Here we compare 7 crystals of space group R3m. We calculate their elastic constant C13, volume per atom and elastic constant C44 with PBEsol, using Quantum ESPRESSO 7.5.

```json
[
  {"crystal": "ZrVC2", "C13 (GPa)": 130.39, "volume per atom (Å³)": 13.45, "C44 (GPa)": 34.84},
  {"crystal": "InCdSbS", "C13 (GPa)": 31.22, "volume per atom (Å³)": 29.66, "C44 (GPa)": 15.61},
  {"crystal": "Al4PN3", "C13 (GPa)": 86.09, "volume per atom (Å³)": 12.39, "C44 (GPa)": 47.33},
  {"crystal": "AlBSbN", "C13 (GPa)": 54.48, "volume per atom (Å³)": 14.40, "C44 (GPa)": 37.82},
  {"crystal": "In7As6P", "C13 (GPa)": 33.32, "volume per atom (Å³)": 27.79, "C44 (GPa)": 23.64},
  {"crystal": "MgGeN2", "C13 (GPa)": 58.99, "volume per atom (Å³)": 11.98, "C44 (GPa)": 51.83},
  {"crystal": "Al5As4P", "C13 (GPa)": 39.31, "volume per atom (Å³)": 22.38, "C44 (GPa)": 35.99}
]
```

InCdSbS has the largest volume per atom in the table, 29.66 Å³, and MgGeN2 has the smallest volume per atom, 11.98 Å³. Crystals with a larger volume per atom mostly have a lower elastic constant C44. AlBSbN and ZrVC2 break the tendency. The volume per atom is larger for AlBSbN (14.40 Å³, against 13.45 Å³), while the elastic constant C44 is higher for AlBSbN (37.82 GPa, against 34.84 GPa). The mean volume per atom comes to 12.92 Å³ for the 3 crystals that contain nitrogen, against 23.32 Å³ for the rest.